Computed maximum atomic spin moments across crystals of space group Pmm2

For this screening we calculated the maximum atomic spin moments of 9 crystals of space group Pmm2 using vdW-DF-C09 as implemented in SIESTA, and the results are collected in the table. All calculations start from structures relaxed earlier with PBEsol. Mean atomic masses are included for reference. They come from the formulas, not from the calculations.

| crystal | mean atomic mass (u) | max. spin moment of an atom (μB) |
|---|---|---|
| MnFe2Pd4Pt5 | 131 | 3.8 |
| CoRhRu2 | 91 | 1.0 |
| Fe3Co4Pd4Pt | 85 | 2.9 |
| Fe2Ni5Pt | 75 | 2.9 |
| MnFe2Co5Pd4 | 74 | 3.0 |
| MnFe2Ni5Pd4 | 74 | 3.4 |
| MnFe2Ni6Pd3 | 70 | 3.3 |
| Fe3Co4Ni4Pt | 69 | 2.7 |
| FeCoNi2 | 58 | 2.7 |

Sorting by maximum atomic spin moment leaves the mean atomic mass without a clear pattern. Of all the crystals, 5 contain palladium. Their mean maximum atomic spin moment is 3.3 μB, against 2.3 μB for the remaining ones. MnFe2Pd4Pt5 stands out with the largest maximum atomic spin moment in the table (3.8 μB), and CoRhRu2 has the smallest maximum atomic spin moment (1.0 μB).